Data brief on point defects in crystals that contain calcium: gap between filled and empty levels and maximum atomic spin moment

The table holds calculated gap between filled and empty levels and maximum atomic spin moment for 6 point defects in crystals that contain calcium. All runs used SCAN in VASP. Structures had been relaxed with r2SCAN prior to these runs.

```
crystal    crystal structure                        defect  gap between filled and empty levels (eV)  max. spin moment of an atom (μB)
CaMgF4                I4_1md    Au-doped, cell of 24 atoms                                       1.5                              0.68
Ca2PbO4                 Pbam  Ca vacancy, cell of 27 atoms                                       0.0                              0.59
CaMo2PbO8                I-4                      12.5% Cl                                       0.8                              0.77
SrCaTi2O6              I-42m  Ti vacancy, cell of 39 atoms                                       0.0                              0.41
CsCaBr3             P6_3/mmc  Br vacancy, cell of 29 atoms                                       0.9                              0.07
CaH2CClO3               C2/m    La-doped, cell of 32 atoms                                       0.5                              0.15
```

In this table, the maximum atomic spin moment and the gap between filled and empty levels show no clear relation.